**Change in volume per atom and distance to the site's neighbours of point defects in crystals that contain antimony**

For 7 point defects in crystals that contain antimony, this entry gives change in volume per atom and distance to the site's neighbours as obtained from PBEsol calculations in GPAW 26.7.0.

| crystal | crystal structure | defect | change in volume (%) | mean distance to neighbours (Å) |
|---|---|---|---|---|
| Al3Sb2As | P3m1 | 25% Ge | -3.1 | 2.53 |
| Al4B2Sb3As3 | P3m1 | Te-doped, cell of 36 atoms | 0.1 | 2.66 |
| AlGa5SbAs5 | P3m1 | 20% Ge | -0.1 | 2.49 |
| Ga4InSb5 | Cm | 12.5% Zn | -1.0 | 2.60 |
| InSb | I-4m2 | 25% Sn, +1% biaxial strain in the (001) plane | 2.5 | 2.89 |
| GaInSbAs | Pmm2 | 12.5% Cd, −1.5% biaxial strain in the (001) plane | 0.6 | 2.67 |
| In3SbAsP | Imm2 | Te-doped, cell of 30 atoms | 0.9 | 2.87 |

Between Al3Sb2As with 25% Ge, at -3.1 %, and InSb with 25% Sn, at 2.5 %, lie all other changes in volume per atom of the table. Crystals with a larger change in volume per atom tend to have a larger distance to the site's neighbours as well. Against the trend, AlGa5SbAs5 with 20% Ge combines a larger change in volume per atom than Al3Sb2As with 25% Ge (-0.1 % versus -3.1 %) with a smaller distance to the site's neighbours (2.49 Å versus 2.53 Å). Averaged over the 4 crystals that contain indium, the change in volume per atom is 0.8 %, against -1.0 % for the rest.